We calculated the band gaps of 11 crystals of three elements with PBE+D3, using SIESTA. The table shows the results. The calculations used crystal structures that had been relaxed beforehand with r2SCAN. The mean atomic mass was not calculated with the method above. It follows from the chemical formula. Compared with measurements, band gaps from PBE+D3 are usually too small.

```
crystal           band gap (eV)  mean atomic mass (u)
Cu3PSe4 (Pmn2_1)            0.2                    67
Si3GeO8 (P312)              4.7                    24
CaCd2P2 (P-3m1)             1.0                    65
Si3GeO8 (P3)                5.2                    24
Al4GeO8 (C2/m)              3.9                    24
AlIn3N4 (Pm)                0.5                    53
ZnHgSe2 (P3m1)              0.0                   106
SrSi6N8 (Imm2)              3.2                    25
NaHO (P2_1/m)               3.1                    13
MgCuO3 (R-3)                0.0                    27
Si2GeP4 (P2_1/m)            0.0                    36
```

Taking the 5 crystals that contain oxygen separately, their mean band gap is 3.4 eV, compared with 0.8 eV for the remaining crystals. The band gap and the mean atomic mass tend to move in opposite directions: a larger band gap usually goes with a lower mean atomic mass. CaCd2P2 and MgCuO3 break the pattern. The band gap is 1.0 eV for CaCd2P2 and 0.0 eV for MgCuO3, yet the mean atomic mass of CaCd2P2, 65 u, is higher than the 27 u of MgCuO3.